# Crystals of space group Pm compared by bulk modulus, Young's modulus and formation energy

The table lists bulk modulus, Young's modulus and formation energy for 11 crystals of space group Pm, calculated with SevenNet-l3i5+D3(BJ) in SevenNet 0.13.0.

| crystal | bulk modulus (GPa) | Young's modulus (GPa) | formation energy (eV/atom) |
|---|---|---|---|
| La3YO6 | 115.5 | 73 | −3.5250 |
| Mg4ZnCdO6 | 157.8 | 209 | −2.2596 |
| Hf2PS2Cl | 37.3 | 51 | −1.4252 |
| ZrHfSe3S | 37.5 | 54 | −1.4096 |
| ZnSn5O6 | 33.1 | 50 | −1.3005 |
| ScTaS6 | 45.5 | 61 | −1.1338 |
| ScGaInN3 | 147.9 | 138 | −0.7303 |
| BiSb3Te2Se4 | 37.2 | 44 | −0.2387 |
| AlGaIn6N8 | 140.5 | 149 | −0.2251 |
| BiSb3Te4Se2 | 43.3 | 43 | −0.2126 |
| Ge3Sn3N8 | 98.9 | 108 | 0.0352 |

Crystals with a higher Young's modulus mostly have a higher bulk modulus as well. An exception appears with Hf2PS2Cl (Young's modulus 51 GPa, bulk modulus 37.3 GPa) and BiSb3Te4Se2 (Young's modulus 43 GPa, bulk modulus 43.3 GPa): the crystal with the higher Young's modulus, Hf2PS2Cl, has the lower bulk modulus.